Each row of the table is one of 12 films that contain tungsten. The columns hold surface energy and mean nearest-neighbour distance, and these were computed in UPET 0.3.1 with PET-OMat-S.

| crystal | crystal structure | film | surface energy (J/m²) | mean nearest-neighbour distance (Å) |
|---|---|---|---|---|
| WP2(100) | C2/m | 11.1 Å | 1.39 | 2.418 |
| ZnWO4(001) | P2/c | 9.9 Å | 1.04 | 1.880 |
| W3Si4Ge2(100) | C2/m | 8.0 Å | 1.84 | 2.579 |
| TiW2(110) | C2/m | 7.8 Å | 2.81 | 2.601 |
| Nb2WMo3(010) | Cmm2 | 4.5 Å | 2.56 | 2.596 |
| IrW(001) | Pmma | 4.8 Å | 2.39 | 2.670 |
| Nb2W(001) | I4/mmm | 9.7 Å | 2.29 | 2.758 |
| TaW2N3(11-20) | P-6m2 | 5.8 Å | 1.83 | 2.096 |
| WSiC2(11-20) | R3m | 6.2 Å | 1.94 | 1.884 |
| W6Mo(110) | C2/m | 13.0 Å | 3.39 | 2.668 |
| WN(11-20) | WC type | 7.1 Å | 1.78 | 2.144 |
| WMo8(101) | I4/mmm | 8.9 Å | 3.08 | 2.615 |

W6Mo(110) has the highest surface energy in the table, 3.39 J/m². At the other end, ZnWO4(001) has the lowest surface energy, 1.04 J/m². Most crystals with a larger mean nearest-neighbour distance also have a higher surface energy. This is a tendency, not a strict rule. The tendency does not hold everywhere. Take WP2(100) and WSiC2(11-20). The mean nearest-neighbour distance of WP2(100) is 2.418 Å and that of WSiC2(11-20) is 1.884 Å, so WP2(100) has the larger mean nearest-neighbour distance. Even so, the surface energy of WP2(100) is lower than that of WSiC2(11-20), 1.39 J/m² compared with 1.94 J/m².